We calculated the band gaps of 10 crystals that contain oxygen. The method was PW91+U, and the program was VASP 6.6.1. The results are in the table. We did not relax the structures here. That had been done earlier with PBE. The mean atomic mass came from the formula alone, not from the calculations.

```
crystal,structure,mean atomic mass (u),band gap (eV)
W3MoO12,P4,52,0.69
Sr2LaFeO6,R-3,47,0.84
TiO2,P2_1/c,27,2.69
CrMoO6,P4/mmm,30,0.00
MoTeO6,P4/mmm,40,0.00
Ca2LaFeO6,R-3,37,0.88
HfO2,P2_1/c,70,3.99
ZrO2,P2_1/c,41,3.63
Ba2LaFeO6,Fm-3m,57,0.68
Cu3AgO2,R-3m,55,0.79
```

In these crystals, the band gap did not follow the mean atomic mass in any clear way.